The following values of lattice parameter a, band gap and density were computed for 8 crystals of space group P4mm that contain chlorine. All calculations were performed with PBE in GPAW.

| crystal | a (Å) | band gap (eV) | density (g/cm³) |
|---|---|---|---|
| Zr2Ge2PCl | 3.691 | 0.000 | 5.934 |
| NaBiCl2F2 | 4.025 | 2.722 | 5.147 |
| Cs2BrCl | 4.293 | 4.413 | 3.993 |
| CsRbClF | 4.465 | 4.793 | 3.179 |
| RbNaICl | 4.564 | 3.722 | 2.854 |
| CsTlBrCl | 4.855 | 2.944 | 4.364 |
| Cs2Li2Br3Cl | 5.192 | 4.113 | 3.436 |
| CsSrICl2 | 5.705 | 4.415 | 3.185 |

- The density and the band gap are seen to move in opposite directions in most cases, so that crystals with a higher density tend to show a smaller band gap.
- The trend does not hold for Cs2BrCl and RbNaICl: although Cs2BrCl has the higher density of the two (3.993 g/cm³ against 2.854 g/cm³), its band gap of 4.413 eV is larger than the 3.722 eV of RbNaICl.
- The band gap ranges from 0.000 eV for Zr2Ge2PCl to 4.793 eV for CsRbClF.

PBE usually gives volumes slightly larger than measured, and so densities slightly too low. These calculations say nothing about whether each crystal can be made. Some of the crystals considered exist only on paper.